Below you will find 11 crystals that contain barium. Their volume per atom, band gap and formation energy were calculated with HSE06, and the unnamed code was the program used.

| crystal | structure | volume per atom (Å³) | band gap (eV) | formation energy (eV/atom) |
|---|---|---|---|---|
| BaSrCuO3 | Pmmm | 15.82 | 0.0 | -1.9777 |
| Ba3GaO | Pm-3m | 32.19 | 0.0 | -1.1673 |
| KBaTa2O6 | Fm-3m | 13.14 | 0.0 | -2.8650 |
| BaSr2Fe3O9 | P-3m1 | 11.60 | 0.0 | -2.0188 |
| BaCa7Pb16 | Pm | 32.03 | 0.0 | -0.3812 |
| BaNiIr2 | R3m | 22.28 | 0.0 | -0.0892 |
| BaZn2Ni | R3m | 23.17 | 0.0 | -0.1812 |
| Ba3AlO5 | I4/mcm | 16.84 | 0.0 | -2.5602 |
| Ba2ScRuO6 | Fm-3m | 13.34 | 1.9 | -2.5809 |
| Ba2SrCaNb2O9 | P-3m1 | 15.24 | 4.5 | -2.9290 |
| Ba2Al3InO8 | P3 | 15.93 | 4.6 | -2.8088 |

A quick scan shows that the volume per atom ranges from 11.60 Å³ for BaSr2Fe3O9 up to 32.19 Å³ for Ba3GaO. Next, compare formation energy and volume per atom. In this table, a higher formation energy usually goes along with a larger volume per atom. Looking closely, BaSr2Fe3O9 and Ba2SrCaNb2O9 do not fit the pattern. The formation energy is -2.0188 eV/atom for BaSr2Fe3O9 and -2.9290 eV/atom for Ba2SrCaNb2O9, while the volume per atom is 11.60 Å³ for BaSr2Fe3O9 and 15.24 Å³ for Ba2SrCaNb2O9, so the volume per atom of BaSr2Fe3O9 is smaller. A second exception appears when we compare BaNiIr2 with Ba3GaO. Of the two, BaNiIr2 has the higher formation energy (-0.0892 eV/atom against -1.1673 eV/atom), yet its volume per atom is smaller than that of Ba3GaO (22.28 Å³ against 32.19 Å³).